Calculations with LDA in SIESTA gave the work function and density of states near the Fermi level of the 13 films with (101) faces in this table. The geometries come from an earlier relaxation with another method, PBEsol.

```
crystal          crystal structure                     film  work function (eV)  DOS within 0.2 eV of the Fermi level (states/eV per atom)
PdPt(101)                   P4/mmm                   11.2 Å               5.788                                                      1.954
WSi2(101)                   I4/mmm                   11.9 Å               5.135                                                      0.425
CoNiSi4(101)                P4/mmm                    9.2 Å               5.130                                                      0.225
Co2B(101)                   I4/mcm                    7.9 Å               4.804                                                      1.251
W2B(101)                    I4/mcm                    5.4 Å               4.264                                                      0.738
Ta2Co(101)                  I4/mcm                    9.5 Å               4.135                                                      1.053
BaCr2As2(101)               I4/mmm                    7.6 Å               4.108                                                      0.762
Ta10Si3Pb2(101)                  –  10 Å, Pb at the surface               4.100                                                      0.750
Ta2Si(101)                       –  10 Å, Si at the surface               4.022                                                      0.823
CsMn2P2(101)                I4/mmm                    7.3 Å               3.826                                                      0.529
Ti4NbRu5(101)                 P4/m                   11.2 Å               3.608                                                      0.679
Zr2Ir(101)                  I4/mcm                    4.3 Å               3.314                                                      1.225
Zr2Si(101)                  I4/mcm                    6.2 Å               3.109                                                      1.034
```

The largest work function belongs to PdPt(101), at 5.788 eV, and the smallest work function to Zr2Si(101), at 3.109 eV. Here the density of states near the Fermi level does not follow the work function in any clear pattern.